# Data on crystals of space group C2/m that contain oxygen: band gap, maximum atomic spin moment and lattice parameter c

Calculations with WC in SIESTA 5.4.2 gave the band gap, maximum atomic spin moment and lattice parameter c listed here for 9 crystals of space group C2/m that contain oxygen.

| crystal | band gap (eV) | max. spin moment of an atom (μB) | c (Å) |
|---|---|---|---|
| MnCuO2 | 0.000 | 3.670 | 5.839 |
| Mn3Cd2O8 | 0.742 | 2.737 | 4.922 |
| Mn3Hg2O8 | 0.606 | 2.735 | 4.953 |
| Mn3Zn2O8 | 0.733 | 2.728 | 4.890 |
| Ca2Mn3O8 | 0.915 | 2.710 | 4.928 |
| Mg2Mn3O8 | 0.811 | 2.708 | 4.811 |
| Nb3VO8 | 0.000 | 1.816 | 4.796 |
| Hf3VO8 | 0.000 | 0.968 | 4.746 |
| Ti3VO8 | 0.000 | 0.823 | 4.570 |

MnCuO2 has the largest maximum atomic spin moment, 3.670 μB, while Ti3VO8 has the smallest, 0.823 μB. Across the table, the lattice parameter c tends to be larger in crystals whose maximum atomic spin moment is larger. Mn3Cd2O8 departs from this pattern relative to Mn3Hg2O8. Its maximum atomic spin moment is larger, 2.737 μB against 2.735 μB, while its lattice parameter c is smaller, 4.922 Å against 4.953 Å. Averaged over the 3 crystals that contain vanadium, the maximum atomic spin moment is 1.202 μB. For the rest it is 2.881 μB. Going down the group, the maximum atomic spin moment does not move in one direction: Mn3Zn2O8 2.728 μB, Mn3Cd2O8 2.737 μB, Mn3Hg2O8 2.735 μB.